The density, band gap, mean nearest-neighbour distance and lattice parameter b shown below for 7 crystals of space group Pmma that contain zinc were calculated with r2SCAN, with every run done in the unnamed code.

| crystal | density (g/cm³) | band gap (eV) | mean nearest-neighbour distance (Å) | b (Å) |
|---|---|---|---|---|
| MgZn | 4.302 | 0.00 | 2.809 | 3.09 |
| ZnCdGeO4 | 6.394 | 1.33 | 1.946 | 3.09 |
| ZnCdSnO4 | 6.671 | 1.14 | 2.030 | 3.25 |
| ZnCdPbO4 | 7.864 | 0.35 | 2.062 | 3.37 |
| ThLaZn4 | 7.971 | 0.00 | 2.810 | 3.64 |
| ZnCu | 8.597 | 0.00 | 2.530 | 2.76 |
| ZnPb | 9.223 | 0.00 | 2.806 | 3.84 |

Of all the crystals in the table, ThLaZn4 has the largest mean nearest-neighbour distance (2.810 Å) and ZnCdGeO4 has the smallest mean nearest-neighbour distance (1.946 Å). On the whole, the larger the mean nearest-neighbour distance, the smaller the band gap.